We calculated the minimum optical phonon frequency, volume per atom, shear modulus and Debye temperature of 17 crystals that contain antimony with PET-OMat-S. The runs were done in UPET. The table shows the results.

| crystal | min. optical phonon at Γ (cm⁻¹) | volume per atom (Å³) | shear modulus (GPa) | elastic Debye temperature (K) |
|---|---|---|---|---|
| Ba2AlSb (Amm2) | 66.90 | 38.20 | 15.3 | 179.27 |
| K2BiSbTe4 (C2/m) | 42.56 | 37.34 | 14.6 | 167.31 |
| AlGaIn4Sb6 (Pm) | 22.92 | 34.31 | 19.1 | 195.89 |
| Sb2Te2Se (Pm) | 37.76 | 33.58 | 7.4 | 116.86 |
| In4Sb2AsP (Pmm2) | 33.92 | 32.11 | 21.5 | 211.93 |
| AlGa5Sb6 (R3) | 42.28 | 30.08 | 27.5 | 246.84 |
| GaIn2SbAs2 (Cm) | 46.25 | 29.69 | 25.4 | 233.87 |
| ZnPbSbP (Pmm2) | 45.38 | 29.22 | 20.3 | 197.82 |
| ZnSiSb2 (R3m) | 35.14 | 28.70 | 17.5 | 206.48 |
| Al6Sb5P (Pmm2) | 48.72 | 28.42 | 30.1 | 300.86 |
| Al3GaB2Sb6 (P31m) | 51.58 | 25.97 | 32.8 | 291.50 |
| Ga5SbAs3P (R3m) | 38.87 | 24.40 | 36.9 | 310.73 |
| InNiPdSb (Pmn2_1) | 52.62 | 18.66 | 29.7 | 229.97 |
| B5Sb3As2 (R3m) | 69.07 | 16.64 | 88.8 | 507.51 |
| Ir7Sb (Fm-3m) | 70.79 | 15.14 | 153.8 | 370.79 |
| Fe3Sb (Cu3Au type) | 126.94 | 13.65 | 51.8 | 336.43 |
| Al6SbN5 (Cm) | 81.07 | 13.02 | 65.0 | 583.04 |

The shear modulus ranges from 7.4 GPa for Sb2Te2Se to 153.8 GPa for Ir7Sb. The shear modulus and the Debye temperature tend to rise together. A higher shear modulus mostly goes with a higher Debye temperature. Compare Ir7Sb and Al6SbN5. Ir7Sb has a higher shear modulus, 153.8 GPa against 65.0 GPa. Yet its Debye temperature is lower, 370.79 K against 583.04 K.